Each row of the table is one of 9 manganese-doped crystals. The columns hold distance to the site's neighbours and maximum atomic spin moment, and these were computed in the unnamed plane-wave code with HSE06.

```
crystal	crystal structure	defect	mean distance to neighbours (Å)	max. spin moment of an atom (μB)
Si2N2O	Cmc2_1	Mn-doped, cell of 40 atoms	1.82	2.590
CuAu	P4/mmm	Mn-doped, cell of 32 atoms	2.79	4.504
TiCr2	cubic Laves	Mn-doped, cell of 24 atoms	2.38	4.005
Mg2Pt	I4/mcm	Mn-doped, cell of 24 atoms	2.70	4.523
GeO2	P3_121	Mn-doped, cell of 27 atoms	1.75	2.506
RuO2	P4_2/mnm	Mn-doped, cell of 24 atoms	1.91	2.798
BaSi2	Pnma	Mn-doped, cell of 24 atoms	2.60	4.370
Ti2O	CdI2 type	Mn-doped, cell of 27 atoms	2.31	4.091
SnO2	Pa-3	Mn-doped, cell of 48 atoms	1.95	2.896
```

Of all the crystals here, Mn-doped Mg2Pt has the largest maximum atomic spin moment, with 4.523 μB. The smallest maximum atomic spin moment is found for Mn-doped GeO2, with 2.506 μB. Most crystals with a larger maximum atomic spin moment also have a larger distance to the site's neighbours. This is a tendency, not a strict rule. Mn-doped Mg2Pt and Mn-doped CuAu go against this tendency. Mn-doped Mg2Pt has the larger maximum atomic spin moment of the two (4.523 μB and 4.504 μB), but its distance to the site's neighbours of 2.70 Å is smaller than that of Mn-doped CuAu, which is 2.79 Å. Of the crystals in the table, 5 contain oxygen. These have a mean maximum atomic spin moment of 2.976 μB. The other crystals have a mean of 4.351 μB.